We calculated the maximum shift of a host atom and maximum gap near the Fermi level of 8 lithium interstitials with PBE, using the unnamed code. The results are shown in the table below.

| crystal | crystal structure | defect | max. shift of a host atom (Å) | max. gap near the Fermi level (eV) |
|---|---|---|---|---|
| Zn3P2 | P4_2/nmc | Li interstitial, cell of 41 atoms | 0.19 | 0.3 |
| Al2SbAs | P-4m2 | Li interstitial, cell of 33 atoms | 0.12 | 0.7 |
| BAs | zinc blende | Li interstitial, cell of 55 atoms | 0.05 | 1.2 |
| SiGeSn2O8 | Cmm2 | Li interstitial, cell of 25 atoms | 0.14 | 1.4 |
| Cs2PtCl6 | Fm-3m | Li interstitial, cell of 37 atoms | 0.49 | 1.8 |
| Al3InO6 | R3 | Li interstitial, cell of 41 atoms | 0.25 | 3.3 |
| Ba2LaTaO6 | R-3 | Li interstitial, cell of 31 atoms | 0.55 | 3.8 |
| Cs2Rb2BrCl3 | Pmm2 | Li interstitial, +0.8% biaxial strain in the (100) plane, cell of 33 atoms | 1.09 | 4.4 |

Of all the crystals in the table, the Li interstitial in Cs2Rb2BrCl3 has the largest maximum shift of a host atom, at 1.09 Å, and the Li interstitial in BAs has the smallest maximum shift of a host atom, at 0.05 Å. In this table, a larger maximum gap near the Fermi level mostly comes with a larger maximum shift of a host atom. We should read this as a tendency, since not every pair of crystals follows it. We can see an exception when we compare the Li interstitial in BAs with the Li interstitial in Zn3P2. The Li interstitial in BAs has the larger maximum gap near the Fermi level (1.2 eV against 0.3 eV), and yet its maximum shift of a host atom of 0.05 Å is smaller than the 0.19 Å of the Li interstitial in Zn3P2.